Below are 10 phosphorus-doped crystals. For each one, the table gives change in volume per atom and distance to the site's neighbours. The values come from GFN1-xTB calculations in tblite 0.8.0.

\begin{tabular}{lrrrr}
\hline
crystal & crystal structure & defect & change in volume (\%) & mean distance to neighbours (Å) \\
\hline
Si5SnC6 & Cm & P-doped, cell of 24 atoms & 4.77 & 2.2913 \\
Ti4C3 & R-3m & P-doped, cell of 28 atoms & 3.89 & 2.5761 \\
AlB5N6 & Cm & P-doped, cell of 48 atoms & 3.46 & 1.8610 \\
Si3Ge2C & P3m1 & P-doped, +2.25\% biaxial strain in the (0001) plane, cell of 24 atoms & 0.87 & 2.2749 \\
Si3Ge5 & Cm & P-doped, cell of 32 atoms & -0.79 & 2.4823 \\
Si4Sn & R-3m & P-doped, cell of 30 atoms & -1.03 & 2.4270 \\
Si5PbC6 & Cm & P-doped, cell of 24 atoms & -1.19 & 1.9134 \\
Si7Ge3 & R3m & P-doped, cell of 30 atoms & -1.54 & 2.4073 \\
W2SeS3 & Pmm2 & P-doped, cell of 24 atoms & -1.68 & 2.4458 \\
SiGe4Sn & P3m1 & P-doped, cell of 24 atoms & -2.21 & 2.4690 \\
\hline
\end{tabular}

Knowing the change in volume per atom of a crystal here does not help to guess its distance to the site's neighbours. For the 4 crystals that contain carbon, the mean change in volume per atom comes to 2.08 %. For all other crystals, it comes to -0.63 %. P-doped Si5SnC6 has the largest change in volume per atom, at 4.77 %. P-doped SiGe4Sn has the smallest, at -2.21 %.